# Crystals of three elements, computed transverse speed of sound and bulk modulus

For 9 crystals of three elements, transverse speed of sound and bulk modulus were calculated with PET-OMat-S, using UPET 0.3.1. The results are tabulated below. The mean atomic mass column comes from the chemical formula, not from the calculations.

```json
[
  {"crystal": "Zr3NbC4", "structure": "Pm-3m", "mean atomic mass (u)": 51.83, "transverse speed of sound (km/s)": 4.943, "bulk modulus (GPa)": 231},
  {"crystal": "VMnO4", "structure": "Cmmm", "mean atomic mass (u)": 28.31, "transverse speed of sound (km/s)": 4.448, "bulk modulus (GPa)": 203},
  {"crystal": "W2MoSi6", "structure": "Immm", "mean atomic mass (u)": 70.24, "transverse speed of sound (km/s)": 4.323, "bulk modulus (GPa)": 211},
  {"crystal": "AlIn2N3", "structure": "Cm", "mean atomic mass (u)": 49.77, "transverse speed of sound (km/s)": 3.454, "bulk modulus (GPa)": 139},
  {"crystal": "Hf3VO8", "structure": "Pmmm", "mean atomic mass (u)": 59.53, "transverse speed of sound (km/s)": 3.379, "bulk modulus (GPa)": 258},
  {"crystal": "CoNiF4", "structure": "Cmmm", "mean atomic mass (u)": 32.27, "transverse speed of sound (km/s)": 2.980, "bulk modulus (GPa)": 105},
  {"crystal": "CoNiCu", "structure": "P3m1", "mean atomic mass (u)": 60.39, "transverse speed of sound (km/s)": 2.895, "bulk modulus (GPa)": 177},
  {"crystal": "AgAu2Pt3", "structure": "C2", "mean atomic mass (u)": 181.17, "transverse speed of sound (km/s)": 1.425, "bulk modulus (GPa)": 174},
  {"crystal": "InAg6Sn", "structure": "Pmm2", "mean atomic mass (u)": 110.09, "transverse speed of sound (km/s)": 1.276, "bulk modulus (GPa)": 70}
]
```

Crystals with a higher bulk modulus mostly have a higher transverse speed of sound as well. An exception: Hf3VO8 has a higher bulk modulus than VMnO4 (258 GPa, 203 GPa), while its transverse speed of sound of 3.379 km/s is lower than the 4.448 km/s of VMnO4. Of all entries, Hf3VO8 shows the highest bulk modulus (258 GPa) and InAg6Sn the lowest (70 GPa).